### The density, minimum direct gap and mean nearest-neighbour distance of crystals of two elements

Here are 14 crystals of two elements, each with its density, minimum direct gap and mean nearest-neighbour distance. None of these numbers is measured. They come from MS0 calculations that I ran in VASP.

```
crystal             density (g/cm³)  minimum direct gap (eV)  mean nearest-neighbour distance (Å)
SiO2 (P2_1)                    2.17                     6.25                                1.605
BeO (P4_2/mnm)                 2.93                     8.27                                1.612
SiO2 (rutile)                  4.25                     6.45                                1.762
WO3 (ReO3 type)                6.97                     1.88                                1.904
TiO2 (I4_1/amd)                3.83                     2.99                                1.944
Y2O3 (P-3m1)                   5.52                     5.13                                2.270
SiGe (zinc blende)             3.94                     2.71                                2.398
SnS2 (I-42d)                   3.42                     2.48                                2.413
CrSi2 (P6_222)                 5.15                     1.11                                2.448
AlSe (I4/mmm)                  4.38                     1.92                                2.469
MoSi2 (P6_222)                 6.33                     0.73                                2.552
CdTe (zinc blende)             5.72                     0.95                                2.828
CdTe (P3_121)                  6.41                     0.38                                2.851
Y2Se3 (P-3m1)                  5.08                     2.18                                2.858
```

As a rule of thumb, the density and the minimum direct gap pull in opposite directions here: where the density is higher, the minimum direct gap tends to be smaller. The rule does not hold for SiO2 (rutile) compared with SnS2. Its density is higher (4.25 g/cm³ versus 3.42 g/cm³), but its minimum direct gap is larger (6.45 eV versus 2.48 eV). Likewise, Y2O3 has a higher density than AlSe (5.52 g/cm³ and 4.38 g/cm³), while the minimum direct gap of Y2O3, 5.13 eV, is larger than the 1.92 eV of AlSe.